Values of median optical transition energy, extinction coefficient at 589 nm and onset of strong absorption for crystals that contain copper

The median optical transition energy, extinction coefficient at 589 nm and onset of strong absorption shown here for 8 crystals that contain copper come from r2SCAN (shifted to the HSE06 gap) calculations run in VASP.

```
crystal     structure  median optical transition energy (eV)  extinction coefficient at 589 nm  onset of absorption above 10 per μm (eV)
CuCNO          P6_3mc                                   9.15                              0.00                                      4.88
AlCuS2          I-42d                                   7.89                              0.00                                      4.24
ZnCu2GeS4         I-4                                   6.36                              0.13                                      2.66
CuInS2          P-4m2                                   5.95                              0.26                                      2.52
In4Cu4SeS7       Imm2                                   5.80                              0.30                                      2.44
CuAsN2          I-42d                                   6.15                              0.32                                      2.85
Cu2HgGeS4       I-42m                                   5.23                              0.39                                      2.23
ZnCu2GeSe4      I-42m                                   4.81                              0.89                                      1.75
```

On the whole, a higher extinction coefficient at 589 nm goes along with a lower median optical transition energy in this table. Not every pair fits. The extinction coefficient at 589 nm of CuAsN2 is higher than that of CuInS2 (0.32 against 0.26), and still the median optical transition energy of CuAsN2 is higher (6.15 eV against 5.95 eV). For the 3 crystals that contain germanium, the mean extinction coefficient at 589 nm comes to 0.47. The remaining crystals average 0.18.